Using Quantum ESPRESSO with LDA, we computed the minimum direct gap and density of 13 crystals of space group R-3m. The results are listed in the table.

| crystal | minimum direct gap (eV) | density (g/cm³) |
|---|---|---|
| Cu2BrCl | 0.2 | 6.23 |
| GaInN2 | 0.6 | 8.28 |
| LiSbTe2 | 0.7 | 6.01 |
| Cu3AgO2 | 0.9 | 6.97 |
| AgAu3O2 | 1.0 | 12.23 |
| Sr2AsI | 1.3 | 4.72 |
| NaInS2 | 1.9 | 4.20 |
| YGaN2 | 2.2 | 6.72 |
| AlCuO2 | 2.5 | 5.28 |
| KLaS2 | 2.6 | 3.72 |
| KLaO2 | 3.6 | 4.97 |
| NaScO2 | 4.7 | 3.73 |
| MgSiN2 | 5.3 | 4.06 |

When the crystals were compared, those with a larger minimum direct gap mostly had a lower density. This did not hold for AgAu3O2 and Cu2BrCl. The minimum direct gap of AgAu3O2 was larger, 1.0 eV against 0.2 eV, yet its density was higher, 12.23 g/cm³ against 6.23 g/cm³. The density ranged from 3.72 g/cm³ for KLaS2 to 12.23 g/cm³ for AgAu3O2.